Electron affinity, minimum direct gap and ionisation energy across a set of films with (010) faces

We take 11 films with (010) faces and compare their electron affinity, minimum direct gap and ionisation energy, calculated with LDA using CP2K 2026.2. The atoms sit where a prior PBE relaxation put them.

| crystal | crystal structure | film | electron affinity (eV) | minimum direct gap (eV) | ionisation energy (eV) |
|---|---|---|---|---|---|
| Sc2AlN3(010) | Immm | 4.5 Å | 3.11 | 1.00 | 4.11 |
| ZrTiPb2O6(010) | Amm2 | 16.1 Å | 3.39 | 2.35 | 5.68 |
| MgSn2O3(010) | P2_1/m | 8.0 Å | 3.57 | 1.50 | 4.98 |
| SiO2(010) | Pna2_1 | 10.7 Å | 4.08 | 4.35 | 8.41 |
| Al3Ga3Bi2SbAs3(010) | Cm | 12.8 Å | 4.11 | 0.73 | 4.66 |
| AlGaInBSb4(010) | Cm | 8.5 Å | 4.18 | 0.99 | 4.99 |
| GaInAs2(010) | Cm | 10.5 Å | 4.35 | 0.62 | 4.97 |
| AlGa5As6(010) | Cm | 18.3 Å | 4.36 | 0.67 | 5.03 |
| Si3Ge5C2(010) | Cm | 3.7 Å | 4.36 | 0.79 | 5.04 |
| MgZnO2(010) | C2/m | 7.6 Å | 4.50 | 0.68 | 5.11 |
| P2Te3(010) | Pnma | 5.8 Å | 4.65 | 0.46 | 4.97 |

SiO2(010) has the largest minimum direct gap in the table, 4.35 eV, while P2Te3(010) has the smallest, 0.46 eV. A larger minimum direct gap usually comes with a smaller electron affinity here, with some exceptions. SiO2(010) breaks this: its minimum direct gap is larger than that of Sc2AlN3(010), 4.35 eV against 1.00 eV, yet its electron affinity is larger, 4.08 eV against 3.11 eV. A further case that does not fit is MgZnO2(010) against GaInAs2(010). Here MgZnO2(010) has the larger minimum direct gap, 0.68 eV to 0.62 eV, but its electron affinity is larger, 4.50 eV to 4.35 eV. For the 4 crystals that contain oxygen, the mean minimum direct gap comes to 2.22 eV. The others average 0.75 eV.